Sheets that contain bromine: ionisation energy, minimum direct gap and mean nearest-neighbour distance

Below are ionisation energy, minimum direct gap and mean nearest-neighbour distance of 7 sheets that contain bromine, calculated with PBEsol using the unnamed code.

| crystal | ionisation energy (eV) | minimum direct gap (eV) | mean nearest-neighbour distance (Å) |
|---|---|---|---|
| CdBr2 | 7.18 | 3.327 | 2.77 |
| MgCdBr4 | 7.14 | 3.518 | 2.69 |
| AlBr3 | 7.03 | 4.107 | 2.50 |
| Pb2BrN | 5.74 | 1.036 | 2.44 |
| IrBr3 | 5.66 | 1.797 | 2.48 |
| Sn2BrN | 5.23 | 0.592 | 2.37 |
| Ge2BrN | 5.10 | 1.046 | 2.16 |

Crystals with a larger mean nearest-neighbour distance mostly have a larger minimum direct gap as well. The trend does not hold for CdBr2 and AlBr3. Although the mean nearest-neighbour distance of CdBr2 is larger (2.77 Å versus 2.50 Å), its minimum direct gap is smaller (3.327 eV versus 4.107 eV). Of all entries, AlBr3 has the largest minimum direct gap (4.107 eV) and Sn2BrN the smallest (0.592 eV). Similar mean nearest-neighbour distances (2.50 Å for AlBr3, 2.48 Å for IrBr3) do not bring similar minimum direct gaps here: 4.107 eV against 1.797 eV. Split by whether they contain nitrogen, the crystals differ in mean minimum direct gap: 0.891 eV for those 3, 3.187 eV for the others.